### The distance to the site's neighbours, change in volume per atom and density of states near the Fermi level of carbon-doped crystals

The following table gives the distance to the site's neighbours, change in volume per atom and density of states near the Fermi level of 8 carbon-doped crystals. Every value in it was calculated with r2SCAN in the unnamed plane-wave code.

| crystal | crystal structure | defect | mean distance to neighbours (Å) | change in volume (%) | DOS within 0.4 eV of the Fermi level (states/eV per atom) |
|---|---|---|---|---|---|
| HfN | rock salt | C-doped, cell of 54 atoms | 2.240 | 0.3 | 0.3 |
| Ta3B4 | Immm | C-doped, cell of 35 atoms | 1.831 | -0.4 | 0.3 |
| ZrHfN2 | Pm | C-doped, cell of 24 atoms | 2.268 | 0.6 | 0.3 |
| Hf5N4 | R-3m | C-doped, cell of 36 atoms | 2.260 | 0.4 | 0.4 |
| Si7Ge | R3 | C-doped, cell of 32 atoms | 1.989 | -4.3 | 0.1 |
| In2AsN | R3m | C-doped, −2% biaxial strain in the (0001) plane, cell of 28 atoms | 2.246 | 0.6 | 0.1 |
| Hf4InN3 | P6_3/mmc | C-doped, cell of 48 atoms | 2.239 | 0.3 | 0.2 |
| NbN | WC type | C-doped, −0.5% biaxial strain in the (0001) plane, cell of 54 atoms | 2.226 | 0.0 | 0.1 |

On the whole, crystals with a larger distance to the site's neighbours also have a larger change in volume per atom, though the rule is not strict. Compare C-doped Hf5N4 and C-doped In2AsN. The distance to the site's neighbours is 2.260 Å for C-doped Hf5N4 and 2.246 Å for C-doped In2AsN, the change in volume per atom 0.4 % and 0.6 %. Here the crystal with the larger distance to the site's neighbours has the smaller change in volume per atom, contrary to the trend.